### Longitudinal speed of sound, volume per atom and transverse speed of sound for crystals that contain tin

The longitudinal speed of sound, volume per atom and transverse speed of sound of 14 crystals that contain tin in this table come from MACE-MPA-0+D3(BJ) calculations in MACE 0.3.16.

\begin{tabular}{lrrrr}
\hline
crystal & structure & longitudinal speed of sound (km/s) & volume per atom (Å³) & transverse speed of sound (km/s) \\
\hline
Zn2Sn2AsP3 & C2 & 4.99 & 23.196 & 2.577 \\
Ba3Sn2O7 & I4/mmm & 5.50 & 15.708 & 3.085 \\
Si3SnO8 & C2 & 3.87 & 15.138 & 2.812 \\
BaZrHfSnO6 & Fmm2 & 5.75 & 14.840 & 3.005 \\
KLaHfSnO6 & P4/mmm & 6.39 & 13.680 & 3.576 \\
CdGe2SnO7 & C2 & 5.68 & 13.134 & 2.741 \\
ZnCdSnO4 & Pmma & 5.52 & 13.103 & 2.666 \\
Ce3SnO8 & C2/m & 6.10 & 12.839 & 2.923 \\
Ce2SnO6 & P-3m1 & 6.15 & 12.637 & 3.046 \\
MgZnSn2O6 & R3 & 6.33 & 11.548 & 3.241 \\
ZnSnO3 & P2/c & 5.24 & 11.371 & 2.454 \\
Si7SnC8 & P3m1 & 10.20 & 11.004 & 6.059 \\
Mg4TiSnO8 & P2/m & 7.92 & 10.807 & 4.580 \\
HfSiGeSnO8 & Pm & 7.28 & 10.527 & 4.065 \\
\hline
\end{tabular}

Transverse speed of sound ranges from 2.454 km/s for ZnSnO3 to 6.059 km/s for Si7SnC8. Crystals with a higher longitudinal speed of sound mostly have a higher transverse speed of sound as well. An exception: Ce3SnO8 has a higher longitudinal speed of sound than Ba3Sn2O7 (6.10 km/s against 5.50 km/s), while its transverse speed of sound is lower (2.923 km/s against 3.085 km/s). A further exception: ZnCdSnO4 has a higher longitudinal speed of sound than Si3SnO8, 5.52 km/s against 3.87 km/s, but its transverse speed of sound is lower, 2.666 km/s against 2.812 km/s. Averaged over the 3 crystals that contain silicon, the transverse speed of sound is 4.312 km/s. The remaining crystals average 3.081 km/s. These calculations do not show whether all of these crystals can be made. Some exist only on paper.